**A table of band gaps for crystals that contain potassium**

We calculated the band gaps of 7 crystals that contain potassium with r2SCAN+D3(BJ), using GPAW. The results are shown in the table below. These calculations did not relax the structures themselves. The structures had already been relaxed with PBEsol. We should keep in mind that the mean atomic mass is not a calculated result. It is simply read off from the formula.

| crystal | structure | mean atomic mass (u) | band gap (eV) |
|---|---|---|---|
| K2GaAuCl6 | Fm-3m | 55.76 | 0.00 |
| K2GaCuCl6 | Fm-3m | 42.42 | 0.00 |
| K2GaAgCl6 | Fm-3m | 46.85 | 1.18 |
| K2NaGaCl6 | Fm-3m | 38.36 | 3.45 |
| K2MgCl2F2 | I4/mmm | 30.20 | 5.72 |
| K4BrF3 | Pm-3m | 36.66 | 5.78 |
| KCl | rock salt | 37.27 | 5.95 |

As a rule, crystals with a higher mean atomic mass have a smaller band gap, though the rule does not hold in every case. We can see an exception when we compare KCl with K2MgCl2F2. KCl has the higher mean atomic mass (37.27 u against 30.20 u), and yet its band gap of 5.95 eV is larger than the 5.72 eV of K2MgCl2F2. We might expect a steady trend when one element moves down its group. In K2GaCuCl6 0.00 eV, K2GaAgCl6 1.18 eV, K2GaAuCl6 0.00 eV, however, the band gap goes up at some steps and down at others. It helps to compare groups. Among the 4 crystals that contain gallium, the band gap averages 1.16 eV, whereas the remaining crystals average 5.82 eV.